For 19 crystals that contain lithium I computed the density, Poisson's ratio, Young's modulus and effective hole mass using PBE as implemented in the unnamed code. The values are collected below.

```
crystal     structure  density (g/cm³)  Poisson's ratio  Young's modulus (GPa)  hole mass (mₑ)
Li7InO4          C2/m            2.385            0.379                     29             3.1
Li4CdP2          R-3m            2.499            0.282                     44             0.6
Na3Li5Se4       P-43m            2.692            0.343                     27             0.7
LiAgCl2        Pmn2_1            3.193            0.388                     16             1.9
LiAgS          I4/mmm            3.521            0.407                     18             1.3
LiSbS3            R3c            3.603            0.261                     63             0.8
LiIn2CuS4         I-4            3.949            0.313                     55             0.5
Li6BiAs        P4/mmm            4.054            0.187                     62             0.3
Li2Ag2SO         Immm            4.348            0.403                     26             0.9
Li4Zn4As3P      P-43m            4.382            0.197                    102             0.1
Li2CuMo2O8        P-1            4.438            0.221                     86             2.6
LiAgH2         Pmn2_1            4.541            0.285                     57             0.4
Li4Ag4SO3        Imm2            4.736            0.402                     31             1.6
LiReO4          Fd-3m            4.979            0.361                     29             2.9
NaLiAg2O2        C2/c            5.197            0.356                     46             0.7
Li2TaPO6           R3            5.875            0.204                    309             2.6
Li2TaSbO6          R3            6.384            0.202                    242             2.2
LiAuTe           Fddd            6.795            0.409                     12             0.6
LiAuO          I4/mmm            8.786            0.346                     63             1.8
```

The highest Young's modulus here belongs to Li2TaPO6, at 309 GPa. At the other end is LiAuTe, with 12 GPa. As a rule, a higher Young's modulus goes with a lower Poisson's ratio in this table. An exception I find is LiAuO, whose Young's modulus (63 GPa) is higher than that of Li4CdP2 (44 GPa) while its Poisson's ratio (0.346) is higher than that of Li4CdP2 (0.282). Li6BiAs and LiAuO have nearly the same Young's modulus (62 GPa and 63 GPa), but clearly different values of Poisson's ratio: 0.187 and 0.346. The 3 crystals that contain phosphorus have a mean Young's modulus of 152 GPa, the others one of 54 GPa.